# Maximum atomic spin moments of crystals that contain nickel

We calculated the maximum atomic spin moments of 20 crystals that contain nickel with LDA, using Quantum ESPRESSO 7.5. The table collects the results. Before these calculations, the structures had been relaxed with PBEsol. The column with the mean atomic mass needs no calculation. The formula fixes it. These results say nothing about whether every crystal here can actually be made. Some exist only on paper.

| crystal | structure | mean atomic mass (u) | max. spin moment of an atom (μB) |
|---|---|---|---|
| MnNi | CsCl type | 56.82 | 3.26 |
| MnFe2Ni9 | Cmmm | 57.91 | 3.03 |
| MnFe2Ni5Pd4 | Pmm2 | 73.81 | 3.00 |
| Fe2Ni4PdPt | Pmm2 | 81.00 | 2.94 |
| MnFeNi9Pd | P4mm | 62.12 | 2.91 |
| FeNiPd | Imm2 | 73.65 | 2.82 |
| Fe6NiPd | P4/mmm | 62.52 | 2.66 |
| MnFeNiPt | R3m | 91.14 | 2.41 |
| Co2NiCuPt2 | Pmm2 | 105.04 | 1.86 |
| Co5Ni4Pd | P3m1 | 63.59 | 1.79 |
| CoNi | P4/mmm | 58.81 | 1.69 |
| CoNi | Fd-3m | 58.81 | 1.64 |
| LaCo3Ni2 | Cmmm | 72.18 | 1.44 |
| NiPt | R-3m | 126.89 | 0.77 |
| Fe2CoNi3B6 | Amm2 | 34.30 | 0.75 |
| Ni3Pd | Cu3Au type | 70.62 | 0.73 |
| Ni3Pt2 | C2/m | 113.25 | 0.67 |
| CoNiCuSn | F-43m | 74.97 | 0.28 |
| YNi5 | P6/mmm | 63.73 | 0.20 |
| NiO | rock salt | 37.35 | 0.00 |

No clear link between the mean atomic mass and the maximum atomic spin moment shows up in these rows. MnFe2Ni9 (mean atomic mass 57.91 u) and CoNi (P4/mmm) (mean atomic mass 58.81 u) are nearly level in mean atomic mass. In maximum atomic spin moment they differ clearly, 3.03 μB against 1.69 μB.